Crystals that contain antimony: estimated Vickers hardness and volume per atom

The table lists the estimated Vickers hardness and volume per atom of 10 crystals that contain antimony, calculated with PET-MAD-S 1.6 in UPET.

```
crystal	structure	estimated Vickers hardness (GPa)	volume per atom (Å³)
Al3B2Sb3As2	R3m	6.1	22.52
Al2Ga2SbAsP2	Pm	5.8	23.10
AlGaSbP	Cm	5.6	24.49
Ga6Sb3As2P	Cm	5.4	25.32
Al2GaSb2P	Cm	5.2	25.97
Al5Ga3Sb4As4	Pm	5.0	26.04
Al4InSb2As3	Cm	4.7	26.54
Al5Sb3As2	I-4m2	5.0	26.76
Al3Ga4InSb8	R3m	3.9	29.88
AlGaInSb3	P3m1	3.7	31.10
```

There is a tendency for the volume per atom to be smaller when the estimated Vickers hardness is higher. Al5Sb3As2 and Al4InSb2As3 go against this tendency. Al5Sb3As2 has the higher estimated Vickers hardness (5.0 GPa against 4.7 GPa), yet its volume per atom is larger: 26.76 Å³ against 26.54 Å³. Of all entries, Al3B2Sb3As2 has the highest estimated Vickers hardness (6.1 GPa) and AlGaInSb3 the lowest estimated Vickers hardness (3.7 GPa). These results say nothing about whether each crystal can actually be made, and some are known only from calculations.